**Crystals of space group P3m1 compared by elastic constant C11, density and elastic constant C12**

The table lists the elastic constant C11, density and elastic constant C12 of 7 crystals of space group P3m1, which we calculate with MACE-MPA-0+D3(BJ) in MACE.

```
crystal,C11 (GPa),density (g/cm³),C12 (GPa)
GdScO3,234.21,6.567,156.2
GaIn3Te4,52.16,5.682,20.4
LaAlTe3,40.94,5.257,17.4
GaIn3Se4,71.06,5.235,26.8
In8Se7S,67.77,5.230,26.2
In4I3Cl,9.50,4.845,4.1
GaIn3S4,79.29,4.356,27.6
```

Of all crystals listed, GdScO3 shows the highest elastic constant C11, at 234.21 GPa, while In4I3Cl shows the lowest, at 9.50 GPa. The order by elastic constant C12 matches the order by elastic constant C11 for every crystal in the table. Along GaIn3S4 79.29 GPa, GaIn3Se4 71.06 GPa, GaIn3Te4 52.16 GPa, one element descends its group and the elastic constant C11 falls with each step.